Calculated density and minimum direct gap of crystals of space group Cmmm

Calculations with vdW-DF-cx in SIESTA supply the density and minimum direct gap of 9 crystals of space group Cmmm, and these values make up the table below.

| crystal | density (g/cm³) | minimum direct gap (eV) |
|---|---|---|
| GeSnO4 | 6.3 | 0.251 |
| TiSiO4 | 4.2 | 1.057 |
| ZrSiO4 | 4.9 | 1.326 |
| NbBiO4 | 7.0 | 1.458 |
| Ba3ZrTi2O9 | 6.1 | 2.188 |
| KAl2TlH8 | 3.6 | 2.578 |
| Ta2O5 | 7.6 | 2.700 |
| LiGaO2 | 3.9 | 2.704 |
| ZrHfO4 | 7.3 | 3.528 |

For these crystals, knowing the density tells us little about the minimum direct gap. The density is highest for Ta2O5, which reaches 7.6 g/cm³, and lowest for KAl2TlH8, which has 3.6 g/cm³.